The formation energy, effective electron mass and band gap of crystals that contain phosphorus

This table gives calculated values of the formation energy, effective electron mass and band gap for 6 crystals that contain phosphorus. The calculations were carried out with PBEsol in VASP. The mean atomic mass is derived from the composition given by the formula, not from any calculation. These calculations say nothing about whether every crystal listed can actually be made, and some exist only on paper.

```
crystal,formation energy (eV/atom),electron mass (mₑ),band gap (eV),mean atomic mass (u)
Ga3InB2P6 (P-4m2),-0.15,0.266,0.325,44
Ga2B2PN3 (Amm2),-0.23,0.251,0.500,29
Al6Sb3As2P (Cm),-0.24,0.114,0.400,59
Ga5InAs2P4 (Cm),-0.33,0.079,0.766,61
AlB3PN3 (Cm),-0.71,0.730,0.433,17
Al3AsP2O12 (C2),-2.49,0.821,4.412,23
```

Crystals with a higher formation energy tend to have a smaller band gap, although the relation is not strict. Not every pair follows this rule. With -0.23 eV/atom against -0.24 eV/atom, Ga2B2PN3 has a higher formation energy than Al6Sb3As2P, but its band gap is larger: 0.500 eV compared with 0.400 eV. The largest band gap in the table belongs to Al3AsP2O12 (4.412 eV), while Ga3InB2P6 has the smallest (0.325 eV). The mean band gap is 0.419 eV among the 3 crystals that contain boron and 1.859 eV among those that do not.